Listed here are 9 point defects in crystals that contain gallium together with their gap between filled and empty levels and maximum atomic spin moment. The calculations used HSE06 as implemented in VASP. Before these calculations, all structures had been relaxed with PBEsol.

```
crystal    crystal structure                                                                         defect  gap between filled and empty levels (eV)  max. spin moment of an atom (μB)
GaS                        –                                              Si-doped, sheet, cell of 36 atoms                                      0.17                             0.042
GaAlAs2                   Cm                                                     Hg-doped, cell of 36 atoms                                      0.00                             0.100
GaSe                       –                                              Pb-doped, sheet, cell of 36 atoms                                      0.50                             0.160
GaTe                       –                                              Bi-doped, sheet, cell of 36 atoms                                      0.35                             0.182
AlGaS3                   R-3                                                                       12.5% Si                                      0.19                             0.197
Al3GaO6                   R3                                                                       16.7% Sn                                      0.23                             0.393
GaInN2                  P3m1                                     In vacancy (site 2 of 2), cell of 31 atoms                                      0.75                             0.558
AlGaCu2O4              P-3m1  Cu-on-Ga antisite, −1.2% biaxial strain in the (0001) plane, cell of 32 atoms                                      0.56                             0.956
GaN                 wurtzite                                                     Eu-doped, cell of 36 atoms                                      2.67                             5.944
```

On the whole, maximum atomic spin moment follows gap between filled and empty levels: where the gap between filled and empty levels is larger, the maximum atomic spin moment tends to be larger. The trend does not hold for Pb-doped GaSe and AlGaS3 with 12.5% Si. Although the gap between filled and empty levels of Pb-doped GaSe is larger (0.50 eV versus 0.19 eV), its maximum atomic spin moment is smaller (0.160 μB versus 0.197 μB). The largest gap between filled and empty levels in the table belongs to Eu-doped GaN, at 2.67 eV, and the smallest to Hg-doped GaAlAs2, at 0.00 eV.